### Band gaps for a set of crystals of space group R-3c

For 10 crystals of space group R-3c, the band gaps were computed with r2SCAN, using GPAW. The results are given in the table. All structures used here were first relaxed with PBE. No calculation was needed for the mean atomic mass, since it follows from the formula.

```
crystal,band gap (eV),mean atomic mass (u)
MgOsO3,0.00,52.51
CuIrO3,0.00,60.75
Al5Mo,0.00,38.48
LiBiS3,0.00,62.42
TaCuO3,0.85,58.50
In2O3,1.53,55.53
Ga2O3,2.99,37.49
FeF3,3.09,28.21
YScO3,4.41,36.37
ScBO3,4.72,20.75
```

Crystals with a higher mean atomic mass mostly have a smaller band gap, though this is a tendency and not a strict rule. The trend does not hold for TaCuO3 and Al5Mo. The mean atomic mass is 58.50 u for TaCuO3 and 38.48 u for Al5Mo, while the band gap is 0.85 eV and 0.00 eV respectively, so the band gap of TaCuO3 is larger.